We calculated the minimum direct gap and ionisation energy of 16 films with (11-20) faces with PBE, using VASP, and collected the results in the table below. Relaxation of the structures was done separately, with LDA.

| crystal | crystal structure | film | minimum direct gap (eV) | ionisation energy (eV) |
|---|---|---|---|---|
| SbAs(11-20) | R3m | 6.1 Å | 0.231 | 4.61 |
| MgGeO3(11-20) | R-3 | 9.8 Å | 2.793 | 6.91 |
| MgSnN2(11-20) | R3m | 10.1 Å | 0.215 | 4.87 |
| NaAlSeS(11-20) | R3m | 5.4 Å | 1.734 | 4.55 |
| GaInN2(11-20) | – | 8 Å, In at the surface | 0.819 | 5.30 |
| Ge2SnTe2Se(11-20) | P3m1 | 4.1 Å | 0.764 | 4.52 |
| SiGe2Sn(11-20) | P3m1 | 4.1 Å, H-capped | 2.869 | 5.42 |
| Al2InSb3(11-20) | P3m1 | 4.4 Å | 1.449 | 4.99 |
| AlGaSbAs(11-20) | P3m1 | 6.2 Å | 0.883 | 5.04 |
| Y2Ga5In3N10(11-20) | – | 8 Å, Y at the surface | 1.258 | 3.64 |
| MgSnTeS(11-20) | R3m | 14.2 Å | 1.182 | 4.48 |
| YScAlN3(11-20) | P3m1 | 7.9 Å | 0.960 | 3.10 |
| Si2Ge3Sn(11-20) | P3m1 | 8.0 Å, H-capped | 1.163 | 4.50 |
| Pb2TeSe(11-20) | R-3m | 4.4 Å | 1.330 | 4.64 |
| GaInSb2(11-20) | R3m | 4.4 Å | 1.328 | 4.77 |
| AlBAs2(11-20) | R3m | 9.1 Å | 0.829 | 4.87 |

The minimum direct gap and the ionisation energy show no clear relation in this table. SiGe2Sn(11-20) has the largest minimum direct gap in the table, at 2.869 eV. MgSnN2(11-20) has the smallest minimum direct gap, at 0.215 eV.